The table below lists the surface energy and work function of 14 films that contain cobalt, calculated with PBEsol in GPAW 26.7.0.

```
crystal           crystal structure    film  surface energy (J/m²)  work function (eV)
CoSn2(101)                   I4/mcm   4.1 Å                   1.01               4.488
CoNiSiGe(100)                  P2_1   9.0 Å                   1.12               4.631
CoGe(001)                     P2_13   6.8 Å                   1.60               4.585
Al6CoNiRu(11-20)               P3m1   8.1 Å                   1.62               4.544
CoNi2Si6(100)                I4/mmm   5.7 Å                   1.75               5.048
MnCoAs(100)                  P4/nmm   9.0 Å                   1.84               4.561
TiCo(110)                 CsCl type  12.5 Å                   1.99               4.194
Co2SiGe(001)                   P2_1  13.5 Å                   2.23               4.575
CoSi(001)                     P2_13   6.6 Å                   2.23               4.590
CoNiB2(100)                    C2/m   3.6 Å                   2.54               5.112
TaCo3(0001)                    R-3m   4.1 Å                   3.02               4.865
CoNiRu(010)                    Pmm2   8.9 Å                   3.03               4.890
TiCoSi(10-10)                 P-62m  10.3 Å                   3.09               4.006
CoMo2(101)                   I4/mcm   7.4 Å                   3.34               4.671
```

In this table, the work function and the surface energy showed no clear relation to each other. The 3 crystals that contain germanium had a mean surface energy of 1.65 J/m², the others one of 2.31 J/m². With almost equal work functions (4.631 eV and 4.671 eV), CoNiSiGe(100) and CoMo2(101) still came out with clearly different surface energies, 1.12 J/m² and 3.34 J/m². CoMo2(101) came out with the highest surface energy, 3.34 J/m², while CoSn2(101) had the lowest surface energy, 1.01 J/m².